The volume per atom and density of states near the Fermi level of crystals of space group P3m1

Listed below are 13 crystals of space group P3m1 together with their volume per atom and density of states near the Fermi level, as calculated in VASP at the PBEsol level.

| crystal | volume per atom (Å³) | DOS within 0.2 eV of the Fermi level (states/eV per atom) |
|---|---|---|
| SiGe2Sn | 24.768 | 0.1 |
| In3BSbP3 | 23.693 | 0.2 |
| InCuAuSn | 20.004 | 0.3 |
| Si2Ge2SnC | 19.169 | 0.3 |
| AlGePbH | 18.317 | 0.1 |
| AlAg | 16.323 | 0.3 |
| Si3Sn2C3 | 15.326 | 0.2 |
| Al3NiRh | 14.421 | 0.4 |
| Al4Ni3Cu2Ir | 13.548 | 0.5 |
| TaWC | 12.947 | 0.3 |
| FeNiPt | 12.602 | 0.9 |
| MoGeC2 | 12.259 | 0.4 |
| Al3CoNiRh | 12.150 | 0.6 |

The volume per atom and the density of states near the Fermi level tend to move in opposite directions: a larger volume per atom mostly goes with a lower density of states near the Fermi level. One case running against this is InCuAuSn, whose volume per atom (20.004 Å³) exceeds that of Si3Sn2C3 (15.326 Å³) while its density of states near the Fermi level (0.3 states/eV per atom) is higher than that of Si3Sn2C3 (0.2 states/eV per atom). Of the crystals in the table, 4 contain nickel. Their volume per atom averages 13.180 Å³, against 18.090 Å³ for the others.